Gap between filled and empty levels and maximum atomic spin moment of point defects in crystals that contain potassium

The gap between filled and empty levels and maximum atomic spin moment given here for 6 point defects in crystals that contain potassium came from PBEsol calculations run in GPAW 26.7.0. The structures used here had first been relaxed with PBE.

```json
[
  {"crystal": "KFeS2", "crystal structure": "C2/c", "defect": "Se-doped, cell of 32 atoms", "gap between filled and empty levels (eV)": 0.50, "max. spin moment of an atom (μB)": 2.69},
  {"crystal": "K2NaCl3", "crystal structure": "P-3m1", "defect": "Pb-doped, cell of 24 atoms", "gap between filled and empty levels (eV)": 0.48, "max. spin moment of an atom (μB)": 0.19},
  {"crystal": "KAuCl4", "crystal structure": "P2_1/c", "defect": "Zn-doped, cell of 24 atoms", "gap between filled and empty levels (eV)": 0.12, "max. spin moment of an atom (μB)": 0.10},
  {"crystal": "K2PdBr4", "crystal structure": "P4/mmm", "defect": "Se-doped, cell of 28 atoms", "gap between filled and empty levels (eV)": 0.04, "max. spin moment of an atom (μB)": 0.28},
  {"crystal": "KBe2BO3F2", "crystal structure": "R32", "defect": "K vacancy, cell of 35 atoms", "gap between filled and empty levels (eV)": 0.00, "max. spin moment of an atom (μB)": 0.07},
  {"crystal": "KNbF6", "crystal structure": "P4_2/mcm", "defect": "Sn-doped, cell of 32 atoms", "gap between filled and empty levels (eV)": 0.00, "max. spin moment of an atom (μB)": 0.12}
]
```

In most pairs of crystals, the one with the larger gap between filled and empty levels also had the larger maximum atomic spin moment. Pb-doped K2NaCl3 and Se-doped K2PdBr4 did not fit this. The gap between filled and empty levels of Pb-doped K2NaCl3 was larger (0.48 eV against 0.04 eV), but its maximum atomic spin moment, 0.19 μB, was smaller than the 0.28 μB of Se-doped K2PdBr4.